For each of 6 films with (001) faces, the work function and mean nearest-neighbour distance were calculated with PBE in SIESTA 5.4.2 and entered in the table below.

```
crystal           crystal structure                     film  work function (eV)  mean nearest-neighbour distance (Å)
RuSi(001)                     P2_13                    9.4 Å               4.514                                2.427
Al4Ni3Ge2(001)                    –  12 Å, Ge at the surface               4.699                                2.570
VO2(001)                   P4_2/mnm                    5.7 Å               4.778                                1.785
Sr3La3P2I10(001)                  –    9 Å, P at the surface               3.954                                3.095
MgZn(001)                      C2/m                    4.6 Å               3.067                                2.757
NiSi(001)                     P2_13                    4.5 Å               4.620                                2.309
```

Sorting the table by mean nearest-neighbour distance shows the work function decreasing for the most part. The tendency fails for Al4Ni3Ge2(001) relative to RuSi(001): the mean nearest-neighbour distance is larger for Al4Ni3Ge2(001) (2.570 Å, as against 2.427 Å), whereas the work function is larger (4.699 eV, as against 4.514 eV). Sr3La3P2I10(001) shows the largest mean nearest-neighbour distance in the table (3.095 Å), VO2(001) the smallest (1.785 Å).